Density and mean nearest-neighbour distance across crystals of three elements

Calculations with PBE+U in GPAW supplied the density and mean nearest-neighbour distance for the 13 crystals of three elements listed here. The column for mean atomic mass stands apart from the others, since it is obtained from the formula alone.

```
crystal         structure  density (g/cm³)  mean nearest-neighbour distance (Å)  mean atomic mass (u)
LiCoO2               R-3m            4.877                               1.9869                 24.47
CrMoO6               P4mm            3.393                               1.7141                 30.49
MnClF        half-Heusler            3.576                               2.5455                 36.46
AlAgO2               R-3m            6.051                               1.9899                 41.71
ZrTaF6              Fm-3m            4.422                               2.0708                 48.27
Ti2GeO               Cmmm            5.212                               2.1751                 46.09
CsAu3O2             P-3m1            7.267                               2.3717                125.97
MgCdF4               Cmmm            4.327                               2.0627                 35.45
AgWO3    cubic perovskite            9.279                               2.1289                 67.94
AlAuO2               R-3m            9.139                               1.9981                 63.99
ZrNbF6              Fm-3m            3.422                               2.0759                 37.26
GaCuSe2          P6_3/mmc            5.095                               2.3769                 72.80
TaNbO5                 Pm            5.965                               1.9282                 50.55
```

There is a general tendency for the density to be higher where the mean atomic mass is higher. The trend fails for ZrNbF6 against LiCoO2: ZrNbF6 leads in mean atomic mass (37.26 u against 24.47 u), but its density is lower (3.422 g/cm³ against 4.877 g/cm³). Although the atoms of ZrNbF6 are heavier, it is the less dense of the two because they take up more room, with a volume per atom of 18.083 Å³ against 8.331 Å³ for LiCoO2. The spread in density is bounded by CrMoO6, at 3.393 g/cm³, and AgWO3, at 9.279 g/cm³.